The data set covers 12 crystals of space group Fm-3m that contain chlorine. For each of them the table gives the density and lattice parameter a, calculated with PET-MAD-S 1.6 in UPET.

| crystal | density (g/cm³) | a (Å) |
|---|---|---|
| Cs2GaAuCl6 | 4.549 | 10.29 |
| Cs2WCl6 | 4.100 | 10.24 |
| K2PtCl6 | 3.423 | 9.81 |
| Rb2AgSbCl6 | 3.396 | 10.63 |
| K2TaCl6 | 3.233 | 9.90 |
| Rb2LaAgCl6 | 3.227 | 10.91 |
| Cs2NaLaCl6 | 3.212 | 10.98 |
| Cs2NaYCl6 | 3.162 | 10.74 |
| Cs2NaScCl6 | 3.141 | 10.49 |
| Na2YAuCl6 | 3.036 | 10.60 |
| RbK2BiCl6 | 2.569 | 11.48 |
| RbK2ScCl6 | 2.090 | 11.02 |

The lattice parameter a is largest for RbK2BiCl6, at 11.48 Å, and smallest for K2PtCl6, at 9.81 Å. I see a tendency for crystals with a larger lattice parameter a to have a lower density, with some exceptions. This does not hold for Rb2LaAgCl6 and Cs2NaScCl6: Rb2LaAgCl6 has the larger lattice parameter a of the two, 10.91 Å against 10.49 Å, and still the higher density, 3.227 g/cm³ against 3.141 g/cm³. I see the same kind of exception for Cs2NaLaCl6 and Na2YAuCl6. With 10.98 Å, Cs2NaLaCl6 has a larger lattice parameter a than Na2YAuCl6 with 10.60 Å, but its density of 3.212 g/cm³ is higher than the 3.036 g/cm³ of Na2YAuCl6. Although Cs2NaLaCl6 (10.98 Å) and RbK2ScCl6 (11.02 Å) are close in lattice parameter a, their density differs clearly, with 3.212 g/cm³ for Cs2NaLaCl6 against 2.090 g/cm³ for RbK2ScCl6.